Table of longitudinal speed of sound and shear modulus: crystals of space group I-4m2 that contain tin

Calculated with PET-MAD-S 1.6 in UPET: longitudinal speed of sound and shear modulus of 6 crystals of space group I-4m2 that contain tin. Mean atomic masses come from the formulas, not from the calculations.

| crystal | longitudinal speed of sound (km/s) | shear modulus (GPa) | mean atomic mass (u) |
|---|---|---|---|
| Si4SnC5 | 9.7 | 152 | 29.1 |
| Si2GeSnC2 | 7.0 | 84 | 45.3 |
| Si5Sn | 6.6 | 45 | 43.2 |
| Si4Ge5Sn | 5.4 | 41 | 59.4 |
| Sc2SnSe4 | 4.4 | 30 | 74.9 |
| Ge4Sn | 4.3 | 31 | 81.8 |

Si4SnC5 has the highest shear modulus in the table, 152 GPa. Sc2SnSe4 has the lowest, 30 GPa. As a rule, where the shear modulus is higher, the longitudinal speed of sound is higher too. The tendency does not always hold. For Ge4Sn, the shear modulus is higher than for Sc2SnSe4 (31 GPa against 30 GPa), and still its longitudinal speed of sound is lower (4.3 km/s against 4.4 km/s).